Crystals with the cubic perovskite structure: calculated density, band gap and mean nearest-neighbour distance

This table gives the density, band gap and mean nearest-neighbour distance for 14 crystals with the cubic perovskite structure. The values come from calculations with LDA, done in Quantum ESPRESSO 7.5. The mean atomic mass in the table was not calculated. It is taken from the formula.

```
crystal	mean atomic mass (u)	density (g/cm³)	band gap (eV)	mean nearest-neighbour distance (Å)
RbZnH3	30.77	4.533	0.00	2.076
LaAlSe3	80.56	5.904	0.00	2.620
NbPbO3	69.62	8.978	0.00	2.170
TaPbO3	87.23	11.239	0.00	2.171
HfPbS3	96.37	6.964	0.50	2.632
TiSnO3	42.91	6.178	0.96	2.092
NaNbO3	32.78	4.546	1.67	2.118
CaSnO3	41.36	5.432	2.02	2.157
RbTaO3	62.88	8.194	2.04	2.163
RbMgH3	22.56	2.909	2.07	2.170
CsSrH3	44.71	3.529	2.30	2.556
LaAlO3	42.78	6.765	3.49	2.027
CaHfO3	53.31	6.725	3.67	2.186
SrHfO3	62.82	7.738	3.76	2.203
```

Most crystals with a larger mean nearest-neighbour distance also have a higher mean atomic mass. The rule is not strict. The tendency fails for RbMgH3 and TiSnO3. Of the two, RbMgH3 has the larger mean nearest-neighbour distance, with 2.170 Å against 2.092 Å. But the mean atomic mass of RbMgH3 is lower: 22.56 u against 42.91 u.